# Computed transverse speed of sound and mean nearest-neighbour distance for a set of crystals that contain germanium

This table gives calculated transverse speed of sound and mean nearest-neighbour distance for 13 crystals that contain germanium. The method is SevenNet-0, and the program is SevenNet.

```
crystal            structure  transverse speed of sound (km/s)  mean nearest-neighbour distance (Å)
Ti2SiGeO8               C2/m                             5.122                                 1.86
La2NbCrGe6             P-3m1                             2.203                                 2.67
Li2Al2Si3GeO12            P1                             4.404                                 1.71
ZrHfGe2O8                 P2                             2.454                                 1.92
ZnGeAs2                P-4m2                             1.888                                 2.48
Ba2GeTe3               P-3m1                             1.782                                 3.32
BeGeN2                 I-42d                             4.883                                 1.80
ZrGe               rock salt                             2.129                                 2.75
TiPtGe          half-Heusler                             1.492                                 2.59
Ge3Te2Se              I4/mmm                             2.281                                 2.87
Si5Ge3SnC3                Cm                             2.843                                 2.05
SiGe6Pb                 Amm2                             1.432                                 2.53
BaGe2O5                  P-1                             2.762                                 1.92
```

In general, the transverse speed of sound is lower where the mean nearest-neighbour distance is larger, though not in every case. Compare Ge3Te2Se with SiGe6Pb: a larger mean nearest-neighbour distance for Ge3Te2Se (2.87 Å against 2.53 Å) comes with a higher transverse speed of sound (2.281 km/s against 1.432 km/s). The highest transverse speed of sound belongs to Ti2SiGeO8 (5.122 km/s), the lowest transverse speed of sound to SiGe6Pb (1.432 km/s).